Below are the volume per atom, density of states near the Fermi level, degree of spin polarisation near the Fermi level and formation energy of 11 crystals that contain ruthenium, all computed with PBEsol using VASP.

```
crystal,structure,volume per atom (Å³),DOS within 0.2 eV of the Fermi level (states/eV per atom),degree of spin polarisation (%),formation energy (eV/atom)
Ca2TiRuO6,P4/mmm,11.4,0.3,2,-2.541
KGdRu2O6,P4/mmm,11.7,0.7,7,-1.763
CoRu,NiAs type,12.0,1.4,15,0.187
Co2RhRu,R-3m,12.0,1.4,15,0.142
RuPbO3,Imma,12.1,0.7,21,-1.054
CoNi2PtRu4,P4/mmm,12.5,1.4,8,0.146
CrAlRu2,Heusler,12.9,0.8,84,-0.312
La2InRuO6,I4/m,12.9,0.5,98,-2.321
Ba2TaRuO6,Fm-3m,13.1,0.4,75,-2.572
Ta2VRu3Si3,Amm2,14.1,0.8,3,-0.614
RuPbSeO3,Amm2,15.6,0.6,13,-0.665
```

Where the density of states near the Fermi level is higher, the formation energy is usually higher too. KGdRu2O6 goes against this: its density of states near the Fermi level is higher than that of RuPbSeO3 (0.7 states/eV per atom against 0.6 states/eV per atom), yet its formation energy is lower (-1.763 eV/atom against -0.665 eV/atom).